We run VASP with r2SCAN on 10 crystals that contain phosphorus and report their calculated mean nearest-neighbour distance and formation energy in the table.

| crystal | structure | mean nearest-neighbour distance (Å) | formation energy (eV/atom) |
|---|---|---|---|
| Al3GaPN3 | Cm | 1.9589 | −1.006 |
| AlSbAsP | Cm | 2.4618 | −0.138 |
| GaIn4P5 | I-4 | 2.4606 | −0.393 |
| Al2GaIn5Sb2P6 | Fmm2 | 2.4845 | −0.377 |
| Y4P2Se3 | P-6m2 | 2.8108 | −1.619 |
| YPtP | half-Heusler | 2.7194 | −1.198 |
| Au2As2P | C2/m | 2.3599 | −0.039 |
| AlIn6As6P | Cm | 2.5745 | −0.418 |
| In4SbP2N | R3m | 2.4431 | −0.068 |
| SiP2C | P1 | 1.9026 | 0.234 |

Crystals with a higher formation energy mostly have a smaller mean nearest-neighbour distance. AlSbAsP and Al3GaPN3 run against this tendency: AlSbAsP has the higher formation energy of the two (−0.138 eV/atom against −1.006 eV/atom), yet its mean nearest-neighbour distance, 2.4618 Å, is larger than that of Al3GaPN3, 1.9589 Å. The table places SiP2C at the top in formation energy, with 0.234 eV/atom, and Y4P2Se3 at the bottom, with −1.619 eV/atom.